### Summary of band gap and formation energy for crystals of space group C2 that contain tin

For 8 crystals of space group C2 that contain tin we calculated the band gap and formation energy with r2SCAN in VASP. The values are set out in the following table.

| crystal | band gap (eV) | formation energy (eV/atom) |
|---|---|---|
| Si8GeSn3 | 0.49 | 0.122 |
| Si3Ge5Sn2 | 0.71 | 0.042 |
| Cu3AuSn4 | 0.00 | -0.028 |
| Ga4Co6Ge3Sn | 0.00 | -0.067 |
| Si3Sn3N8 | 1.75 | -0.461 |
| SnC3O8 | 3.64 | -1.101 |
| ZnGe2SnO7 | 2.85 | -1.790 |
| TiSn2O6 | 3.45 | -2.249 |

The 3 crystals that contain oxygen have a mean band gap of 3.31 eV, against 0.59 eV for the remainder. The data suggest that the band gap is generally smaller for crystals with a higher formation energy. Si3Ge5Sn2 and Ga4Co6Ge3Sn are an exception: the formation energy of Si3Ge5Sn2 is higher (0.042 eV/atom against -0.067 eV/atom), but its band gap of 0.71 eV is larger than that of Ga4Co6Ge3Sn (0.00 eV).